### Band gaps of crystals that contain sulfur

The band gaps given here for 8 crystals that contain sulfur were calculated, with LDA (VWN) as the method and FLEUR as the code. We did not relax the structures with the same method: that step was done with PBE+D3(BJ). Keep in mind that the mean atomic mass comes from the formula alone, not from the calculations.

| crystal | structure | band gap (eV) | mean atomic mass (u) |
|---|---|---|---|
| W2Se3S | P2/m | 0.76 | 106.11 |
| Nb2SeS3 | P3m1 | 0.00 | 60.16 |
| Ge2SeS3 | P3m1 | 0.00 | 53.40 |
| W2SeS3 | P-3m1 | 0.62 | 90.47 |
| HfTiS4 | P2/m | 0.00 | 59.10 |
| Pt3SnS8 | P-3m1 | 0.18 | 80.04 |
| TiPtS4 | P2/m | 0.16 | 61.86 |
| Sb4Te2Se3S | Pm | 0.15 | 101.12 |

The band gap and the mean atomic mass broadly follow each other in this table: where one is larger, the other is mostly higher. Against the tendency, the mean atomic mass of Pt3SnS8 is lower than that of Sb4Te2Se3S (80.04 u against 101.12 u), even though Pt3SnS8 has the larger band gap (0.18 eV against 0.15 eV).